**A table of minimum direct gap and lattice parameter a for crystals of space group P31m that contain sulfur**

The table lists the calculated minimum direct gap and lattice parameter a of 6 crystals of space group P31m that contain sulfur, obtained at the r2SCAN level with VASP.

```
crystal         minimum direct gap (eV)  a (Å)
MgZn3Cd2S6                          2.3  6.829
Zn6TeS5                             2.3  6.736
MgCd5S6                             2.0  7.170
Zn6Te5S                             1.6  7.323
Cd6TeS5                             1.4  7.346
ZnBe5Cd3Hg3S12                      1.2  6.557
```

Knowing the lattice parameter a of a crystal here said little about its minimum direct gap.